## Computed volume per atom, density, band gap and formation energy for a set of crystals of space group Pc

For each of 8 crystals of space group Pc, the table gives the volume per atom, density, band gap and formation energy as calculated with PBE in VASP.

| crystal | volume per atom (Å³) | density (g/cm³) | band gap (eV) | formation energy (eV/atom) |
|---|---|---|---|---|
| Ga3InO6 | 10.5 | 6.6 | 1.58 | −1.6876 |
| ZrWO4 | 11.3 | 8.3 | 0.00 | −2.4759 |
| ScIn3O6 | 12.5 | 6.4 | 1.73 | −2.0117 |
| HfWO5 | 14.2 | 7.4 | 0.94 | −2.6559 |
| PdPtSiGe | 16.0 | 10.4 | 0.00 | −0.5329 |
| ZrWS4 | 19.4 | 5.7 | 0.00 | −0.8051 |
| ZrWSe4 | 22.7 | 7.2 | 0.00 | −0.5524 |
| ZrWTe4 | 28.3 | 7.7 | 0.00 | −0.1483 |

The table shows a broad positive relation between formation energy and volume per atom: a higher formation energy usually accompanies a larger volume per atom. Counter to this, Ga3InO6 combines a higher formation energy than HfWO5 (−1.6876 eV/atom against −2.6559 eV/atom) with a smaller volume per atom (10.5 Å³ against 14.2 Å³). ZrWTe4 has the largest volume per atom in the table, 28.3 Å³. The smallest is that of Ga3InO6, 10.5 Å³. Mean volume per atom: 12.1 Å³ for the 4 crystals that contain oxygen, 21.6 Å³ for the rest. The band gaps obtained with PBE are as a rule smaller than measured band gaps. As a rule, PBE slightly overestimates volumes and so slightly underestimates densities.